## Computed maximum atomic spin moment and volume per atom across crystals that contain potassium

For 18 crystals that contain potassium, we calculated maximum atomic spin moment and volume per atom with PBE+U, using VASP 6.6.1. The results are given in the following table. It should be kept in mind that these calculations do not establish whether each crystal can actually be made. Some are known only as computed structures.

| crystal | structure | max. spin moment of an atom (μB) | volume per atom (Å³) |
|---|---|---|---|
| K3ZnFe2F9 | P4/mmm | 3.79 | 14.52 |
| KMnOF3 | Pbam | 3.47 | 15.02 |
| K2Fe2Sn2O7 | P-1 | 4.18 | 19.13 |
| KVMnF6 | Imma | 4.67 | 17.04 |
| K4NiCu3F12 | Im-3m | 1.80 | 13.60 |
| KVCdF7 | Cmcm | 1.01 | 15.18 |
| K2NiAs2O7 | P2_12_12 | 1.80 | 17.05 |
| KSr2V3O10 | P4/mmm | 0.00 | 13.20 |
| K2CrO3 | Cmce | 1.91 | 17.97 |
| K2V2CoO7 | P-42_1m | 2.68 | 17.53 |
| RbKFe2F8 | Pmmn | 4.40 | 15.58 |
| KNiP3O9 | R3 | 1.83 | 15.29 |
| KNaVO3 | C2/c | 1.04 | 14.60 |
| K3Ti7MnO17 | Cm | 3.83 | 13.22 |
| K3Na3MnO4 | P6_3mc | 4.49 | 16.84 |
| K3Mn2O4 | Fddd | 4.30 | 17.21 |
| KVS2O7 | P1 | 1.90 | 15.03 |
| K3VF8 | Cmcm | 0.00 | 20.07 |

Of all entries, KSr2V3O10 shows the smallest volume per atom, 13.20 Å³, and K3VF8 the largest, 20.07 Å³. For these crystals, knowing the volume per atom says little about the maximum atomic spin moment. K2NiAs2O7 and K3Na3MnO4 have nearly the same volume per atom (17.05 Å³ and 16.84 Å³), but their maximum atomic spin moment differs clearly: 1.80 μB against 4.49 μB.